For 8 crystals of space group P4mm, the density and formation energy were calculated with PBE using VASP 6.6.1, and the results are collected below.

| crystal | density (g/cm³) | formation energy (eV/atom) |
|---|---|---|
| BaHfS3 | 5.462 | -1.83 |
| Y3In2BN6 | 6.058 | -0.48 |
| InAg2SbO5 | 6.528 | -0.68 |
| ZrHfTi2N4 | 8.023 | -1.71 |
| TiNbCo9W | 10.157 | -0.18 |
| Co2Cu4PdPt | 10.986 | 0.02 |
| InAu9SnSb | 15.082 | -0.02 |
| AlPt2Ir2As | 15.211 | -0.23 |

Co2Cu4PdPt has the highest formation energy (0.02 eV/atom) and BaHfS3 the lowest formation energy (-1.83 eV/atom). Across the table, a higher density and a higher formation energy generally occur together. Compared with Y3In2BN6, ZrHfTi2N4 has a higher density (8.023 g/cm³ versus 6.058 g/cm³) and yet a lower formation energy (-1.71 eV/atom versus -0.48 eV/atom).